# Calculated maximum gap near the Fermi level and maximum atomic spin moment for point defects in crystals that contain magnesium

Here are 9 point defects in crystals that contain magnesium, each with its maximum gap near the Fermi level and maximum atomic spin moment as calculated by HSEsol. The calculations were run in the unnamed plane-wave code. Before these calculations, each structure was relaxed with another method, PBE.

```
crystal     crystal structure                                      defect  max. gap near the Fermi level (eV)  max. spin moment of an atom (μB)
Mg2SiGeO6                  R3         Mg-on-Ge antisite, cell of 40 atoms                                 5.4                               0.2
MgHfSi2O7                  C2                   B-doped, cell of 33 atoms                                 4.3                               0.5
Mg2TiO4                spinel         Mg-on-Ti antisite, cell of 28 atoms                                 4.1                               0.4
Mg4ZnO5                  R-3m                   N-doped, cell of 40 atoms                                 3.2                               0.6
MgTiO3                    R-3                  Sb-doped, cell of 40 atoms                                 2.5                               0.1
Mg3Zn2O5                 R-3m                  Cu-doped, cell of 40 atoms                                 1.8                               0.6
MgZn4CdO6                  Cm  Zn vacancy (site 3 of 4), cell of 35 atoms                                 1.6                               0.5
MgNiO2                   C2/m  Ni vacancy (site 2 of 2), cell of 23 atoms                                 1.5                               1.7
Ca2Mg4AsN3                 Cm                As vacancy, cell of 49 atoms                                 0.6                               0.0
```

There is no evident pattern connecting the maximum atomic spin moment with the maximum gap near the Fermi level among these crystals. No crystal here exceeds the Ni vacancy in MgNiO2 in maximum atomic spin moment, which reaches 1.7 μB, and none falls below the As vacancy in Ca2Mg4AsN3, at 0.0 μB.